Survey of c-axis Drude plasma energy and elastic constant C44 across crystals of space group P4/mmm

The c-axis Drude plasma energy and elastic constant C44 tabulated here were calculated for 10 crystals of space group P4/mmm. The calculations used PBEsol and were run in the unnamed code.

```
crystal   c-axis Drude plasma energy (eV)  C44 (GPa)
Ti2TaRu3                            3.727         96
Al2RhRu                             5.736        128
Cu2AgRh                             5.446        108
Zn2CuAg                             8.618         78
Zr2Hf2C                             3.879         66
Sc3AlCu2                            3.169         66
Cu2PtW                              3.433         48
Sc2GaAg                             4.244         61
AgIr2W                              5.895        119
TaAl2Cu                             5.317        102
```

As a rule, though not without exceptions, the crystals with a higher elastic constant C44 are also those with a higher c-axis Drude plasma energy. An exception is Cu2AgRh compared with Zn2CuAg: although the elastic constant C44 of Cu2AgRh is higher (108 GPa against 78 GPa), its c-axis Drude plasma energy is lower (5.446 eV against 8.618 eV). The elastic constant C44 ranges from 48 GPa for Cu2PtW up to 128 GPa for Al2RhRu.